Crystals that contain niobium, elastic constant C11, bulk modulus and Grüneisen parameter

Listed below are elastic constant C11, bulk modulus and Grüneisen parameter of 7 crystals that contain niobium. All values were calculated with PET-OMAD-S using UPET 0.3.1.

```
crystal                C11 (GPa)  bulk modulus (GPa)  Grüneisen parameter at 300 K
NbWSi4 (P4/mmm)            309.9                 185                          1.67
Nb7Au (Im-3m)              223.7                 164                          1.78
TaNbRuW (F-43m)            382.3                 242                          1.92
NbRhIr2 (P4/mmm)           454.9                 276                          1.94
TaNbC2 (P4/mmm)            471.3                 290                          2.12
NbRuSi (half-Heusler)      231.4                 188                          2.20
TaNbNi2 (P4/mmm)           286.3                 199                          2.34
```

The bulk modulus is highest for TaNbC2 and lowest for Nb7Au. Crystals with a higher elastic constant C11 mostly have a higher bulk modulus as well. NbWSi4 and NbRuSi go against this tendency. The elastic constant C11 of NbWSi4 is 309.9 GPa and that of NbRuSi is 231.4 GPa, but the bulk modulus of NbWSi4, 185 GPa, is lower than that of NbRuSi, 188 GPa.